This entry gives mean nearest-neighbour distance and density for 14 crystals that contain thallium. The values come from PET-MAD-S 1.6 calculations in UPET 0.3.1. The mean atomic mass is not a calculated result. It follows from the formula.

| crystal | structure | mean nearest-neighbour distance (Å) | density (g/cm³) | mean atomic mass (u) |
|---|---|---|---|---|
| YTl3 | Cu3Au type | 3.3473 | 10.989 | 175.51 |
| ZnTl3 | Imm2 | 2.9405 | 10.334 | 169.63 |
| InTl | R-3m | 3.3821 | 9.393 | 159.60 |
| RbTlTe | Pnma | 3.3453 | 5.451 | 139.15 |
| Tl2CS | R-3m | 2.6129 | 9.750 | 113.21 |
| TlF | rock salt | 2.7821 | 8.612 | 111.69 |
| TlAuO2 | R-3m | 2.3737 | 12.337 | 108.34 |
| NbTlGeC | R3m | 2.3789 | 7.501 | 95.48 |
| AlTlAs2 | P4/mmm | 2.7781 | 7.042 | 95.30 |
| GaIn3Tl4C6 | Pm | 2.1993 | 8.696 | 93.13 |
| InTlAg2S4 | I-4 | 2.5096 | 5.474 | 82.90 |
| Ga4In3TlC6 | Pm | 2.0527 | 6.910 | 64.27 |
| ScTlF4 | P4/mmm | 2.1836 | 5.056 | 54.22 |
| KAl2TlH8 | Cmmm | 1.8830 | 3.677 | 25.46 |

The highest density is that of TlAuO2, at 12.337 g/cm³. The lowest density is that of KAl2TlH8, at 3.677 g/cm³. A higher mean atomic mass mostly goes with a higher density in this table.

An example that breaks the trend is RbTlTe, whose mean atomic mass of 139.15 u is higher than the 93.13 u of GaIn3Tl4C6, but whose density of 5.451 g/cm³ is lower than the 8.696 g/cm³ of GaIn3Tl4C6. The volume per atom of RbTlTe is 42.390 Å³, against 17.782 Å³ for GaIn3Tl4C6. This is why RbTlTe is the less dense of the two, despite its heavier atoms.